Calculated surface energy and work function of films with (110) faces

This section reports calculated surface energy and work function for 6 films with (110) faces. All values were obtained with RPBE as implemented in SIESTA.

```
crystal	crystal structure	film	surface energy (J/m²)	work function (eV)
SrHg(110)	CsCl type	8.5 Å	0.71	1.0
KNaAu2(110)	P4/mmm	8.0 Å	0.26	2.9
AgAu(110)	P4/mmm	10.3 Å	0.87	4.2
CrAu4(110)	I4/m	4.6 Å	1.06	4.7
WMoSi4(110)	C2/m	8.9 Å	2.09	4.8
BSb(110)	zinc blende	5.5 Å	1.07	4.9
```

As a rule, the crystals whose work function is larger are also those whose surface energy is higher. The tendency is not without exceptions. Not every pair follows the trend, however. KNaAu2(110) has a larger work function than SrHg(110), with 2.9 eV compared with 1.0 eV, but its surface energy of 0.26 J/m² is lower than the 0.71 J/m² of SrHg(110). Averaged over the 3 crystals that contain gold, the surface energy is 0.73 J/m². For the others, the average is 1.29 J/m².